# Calculated transverse speed of sound, elastic constant C44, density and lattice parameter a for crystals with the rock-salt structure

We ran PET-OMat-S calculations in UPET 0.3.1 for 8 crystals with the rock-salt structure. The table shows the resulting transverse speed of sound, elastic constant C44, density and lattice parameter a.

| crystal | transverse speed of sound (km/s) | C44 (GPa) | density (g/cm³) | a (Å) |
|---|---|---|---|---|
| HfAs | 2.2 | 22.52 | 10.6 | 5.419 |
| HgTe | 1.4 | 15.52 | 9.4 | 6.149 |
| TlBr | 1.0 | 3.49 | 6.1 | 6.772 |
| NiS | 2.7 | 24.08 | 5.7 | 4.726 |
| YP | 3.6 | 43.10 | 4.4 | 5.672 |
| GeS | 2.9 | 23.31 | 4.3 | 5.438 |
| AlN | 6.8 | 262.60 | 4.0 | 4.068 |
| CaO | 4.7 | 72.22 | 3.3 | 4.840 |

Of all entries, AlN has the highest transverse speed of sound, 6.8 km/s. TlBr has the lowest one, 1.0 km/s. Where the transverse speed of sound is higher, the elastic constant C44 is usually higher too. An example against the trend: GeS has a transverse speed of sound of 2.9 km/s, NiS one of 2.7 km/s. The elastic constant C44 of GeS is 23.31 GPa, which is lower than 24.08 GPa for NiS.